# A table of minimum direct gaps for crystals of space group P-3m1 that contain oxygen

Consider the 11 crystals of space group P-3m1 that contain oxygen in the table below, whose minimum direct gaps have been obtained from PBEsol calculations run in CP2K. We start from structures that had already been relaxed with PBE. The mean atomic mass in the table is not a result of the calculations but follows directly from the formula.

```
crystal     minimum direct gap (eV)  mean atomic mass (u)
Y2SO2                          3.21                    48
Sc2GaInO6                      1.88                    37
Ba2SrHf3O9                     3.82                    69
Ba2SrZr3O9                     3.37                    52
Lu2O3                          3.72                    80
HfTi2O6                        1.69                    41
Ce2ZrO6                        1.87                    52
Ba2SrSn3O9                     0.65                    57
KAlMo2O8                       3.84                    32
HfSn2O6                        2.05                    57
Zr2HfO6                        3.73                    51
```

The minimum direct gap does not follow the mean atomic mass in any obvious way here.